We calculated minimum optical phonon frequency, formation energy and bulk modulus for 16 crystals of space group Fmm2. The method was PET-OMAD-S. The program was UPET. The results are listed below.

| crystal | min. optical phonon at Γ (cm⁻¹) | formation energy (eV/atom) | bulk modulus (GPa) |
|---|---|---|---|
| Na3As2PI2 | 36.47 | -0.469 | 11 |
| Cs2Au2Br3Cl3 | 21.22 | -1.050 | 15 |
| Cs2Cu2Br3Cl3 | 38.23 | -1.136 | 16 |
| Cs2Ag2Br3Cl3 | 22.73 | -1.097 | 19 |
| Li3PSe2S2 | 61.99 | -0.844 | 31 |
| Mg2Zn2Te3Se | 52.07 | -0.672 | 43 |
| GaInAg2Te4 | 40.38 | -0.199 | 45 |
| Al3GaSb2As2 | 71.56 | -0.232 | 57 |
| Si3Sn | 94.08 | 0.190 | 66 |
| CuAg11Sn4 | 45.81 | -0.029 | 93 |
| W2MoSi4Ge2 | 127.23 | -0.343 | 202 |
| W3Si4Ge2 | 126.88 | -0.286 | 205 |
| V3WSi2 | 149.40 | -0.444 | 206 |
| NbWMo5 | 55.13 | -0.021 | 247 |
| TaW2Mo2 | 75.79 | -0.033 | 256 |
| W4Mo3 | 54.20 | -0.002 | 280 |

The bulk modulus ranges from 11 GPa for Na3As2PI2 to 280 GPa for W4Mo3. A higher formation energy tends to go with a higher bulk modulus. GaInAg2Te4 and V3WSi2 are one exception to this. The formation energy of GaInAg2Te4 is higher (-0.199 eV/atom against -0.444 eV/atom). Its bulk modulus is lower (45 GPa against 206 GPa). The series Cs2Cu2Br3Cl3 16 GPa, Cs2Ag2Br3Cl3 19 GPa, Cs2Au2Br3Cl3 15 GPa replaces one element by the next one down its group. The bulk modulus does not follow a single direction. The 6 crystals that contain tungsten have a mean bulk modulus of 233 GPa. The others have a mean of 40 GPa.